# Maximum shift of a host atom, defect formation energy and outward shift of the neighbours for a set of point defects in crystals that contain lead

The following table gathers calculated maximum shift of a host atom, defect formation energy and outward shift of the neighbours for 9 point defects in crystals that contain lead. The calculations were performed in MACE at the MACE-MPA-0 level.

| crystal | crystal structure | defect | max. shift of a host atom (Å) | defect formation energy (eV) | mean outward shift of neighbours (Å) |
|---|---|---|---|---|---|
| PbSb2O6 | P-31m | Sb vacancy, cell of 26 atoms | 0.25 | 11.74 | 0.22 |
| ZrTiPb2O6 | I4mm | O vacancy (next to 1 Zr), cell of 29 atoms | 0.20 | 4.78 | 0.18 |
| BaNb2PbO6 | P4/mmm | Ba vacancy, cell of 39 atoms | 0.16 | 2.70 | 0.07 |
| Pb5Se3S2 | C2/m | Pb-on-Se antisite (site 1 of 2), cell of 30 atoms | 0.11 | 2.46 | 0.06 |
| Pb2SeS | R-3m | S-on-Pb antisite, cell of 28 atoms | 0.48 | 2.19 | -0.01 |
| SnPbSeS | R3m | Se-on-Sn antisite, cell of 28 atoms | 0.18 | 1.75 | 0.12 |
| PbSb2S3O3 | Cm | Pb-on-Sb antisite, cell of 27 atoms | 0.25 | 1.56 | 0.15 |
| SiPbTeC | – | Te-on-Pb antisite, sheet, cell of 36 atoms | 0.10 | 0.12 | -0.07 |
| ZnPb | CsCl type | Zn-on-Pb antisite, cell of 32 atoms | 0.98 | -0.32 | -0.42 |

There is a general tendency for the defect formation energy to be higher in those crystals whose outward shift of the neighbours is larger. The tendency does not hold for the Pb-on-Sb antisite in PbSb2S3O3 and the Pb-on-Se antisite in Pb5Se3S2. Although the outward shift of the neighbours of the Pb-on-Sb antisite in PbSb2S3O3 is larger (0.15 Å as against 0.06 Å), its defect formation energy of 1.56 eV is lower than the 2.46 eV of the Pb-on-Se antisite in Pb5Se3S2. The extremes of outward shift of the neighbours are found in the Sb vacancy in PbSb2O6 (0.22 Å) and the Zn-on-Pb antisite in ZnPb (-0.42 Å).

In what follows the defects carry no charge, and the pure elements serve as the reference for atoms added or removed.